### Calculated volume per atom and density of crystals of space group Cc

Calculations with PBE in the unnamed plane-wave code gave the volume per atom and density shown below for 9 crystals of space group Cc. Unlike the other columns, the mean atomic mass is fixed by the formula alone.

| crystal | mean atomic mass (u) | volume per atom (Å³) | density (g/cm³) |
|---|---|---|---|
| BeCd2S3 | 55 | 21.37 | 4.27 |
| Cs | 133 | 116.18 | 1.90 |
| AlIn2As3 | 80 | 27.32 | 4.88 |
| Ga2O3 | 37 | 14.56 | 4.28 |
| BeCd2Te3 | 103 | 30.96 | 5.51 |
| Ga2BAs3 | 63 | 19.89 | 5.22 |
| ZnBe2O3 | 22 | 8.49 | 4.28 |
| HfTaN3 | 80 | 13.03 | 10.23 |
| Al2O3 | 20 | 13.00 | 2.60 |

Most crystals with a higher mean atomic mass also show a larger volume per atom. One exception is HfTaN3 against BeCd2S3: HfTaN3 has the higher mean atomic mass (80 u against 55 u), yet its volume per atom is smaller (13.03 Å³ against 21.37 Å³). The volume per atom is largest for Cs, at 116.18 Å³, and smallest for ZnBe2O3, at 8.49 Å³.